For 8 crystals of space group P3m1, the table gives basal-plane Drude plasma energy and density as calculated with PBEsol in GPAW. The calculations do not settle whether these crystals can be made, and some of them have never existed outside paper.

| crystal | basal-plane Drude plasma energy (eV) | density (g/cm³) |
|---|---|---|
| GaCu | 9.035 | 7.88 |
| AgRhRu2 | 7.378 | 12.07 |
| TaNbN | 5.753 | 11.98 |
| HfWMoC3 | 5.307 | 12.66 |
| Al3CoCu | 5.061 | 4.86 |
| TiAgIrRu | 4.856 | 12.53 |
| TaNbGe | 4.693 | 10.80 |
| TaMoAsC | 2.706 | 11.31 |

Across this table, basal-plane Drude plasma energy and density are not clearly related. The mean basal-plane Drude plasma energy is 4.384 eV among the 3 crystals that contain tantalum and 6.327 eV among the rest. The highest basal-plane Drude plasma energy in the table belongs to GaCu, 9.035 eV, the lowest to TaMoAsC, 2.706 eV.